The table gives the density of states near the Fermi level and change in volume per atom calculated for 9 point defects in crystals that contain iridium. The calculations were performed with VASP 6.6.1 at the PBEsol level.

```
crystal     crystal structure                                                                 defect  DOS within 0.4 eV of the Fermi level (states/eV per atom)  change in volume (%)
Ni2PtIrSi4                 Pm                                                               6.25% Ge                                                        0.3                   0.6
PdIr2W                  P-6m2  Pt-doped, +0.75% biaxial strain in the (0001) plane, cell of 36 atoms                                                        0.8                   0.1
PaIr3                  P4/mmm    Ag-doped, +2.4% biaxial strain in the (001) plane, cell of 32 atoms                                                        0.6                   0.0
IrSn2                fluorite                                             Al-doped, cell of 24 atoms                                                        0.4                  −1.4
PdPt2IrSi4                 Pm                                                               12.5% Ge                                                        0.2                   1.1
PtIr7                    Cmmm                                             Pd-doped, cell of 32 atoms                                                        1.0                  −0.1
IrMo3                   Pm-3n                                             Co-doped, cell of 32 atoms                                                        1.1                  −0.8
LiIr3                    Imm2                                                               6.67% Pd                                                        0.7                   0.1
Li2GaIr                 F-43m                                             Hg-doped, cell of 32 atoms                                                        0.3                   2.2
```

The density of states near the Fermi level ranges from 0.2 states/eV per atom for PdPt2IrSi4 with 12.5% Ge to 1.1 states/eV per atom for Co-doped IrMo3. A higher density of states near the Fermi level is generally accompanied by a smaller change in volume per atom, although the trend is not strict. This tendency does not hold for Pt-doped PdIr2W and Al-doped IrSn2. Although Pt-doped PdIr2W has the higher density of states near the Fermi level of the two (0.8 states/eV per atom against 0.4 states/eV per atom), its change in volume per atom, 0.1 %, is larger than that of Al-doped IrSn2, −1.4 %.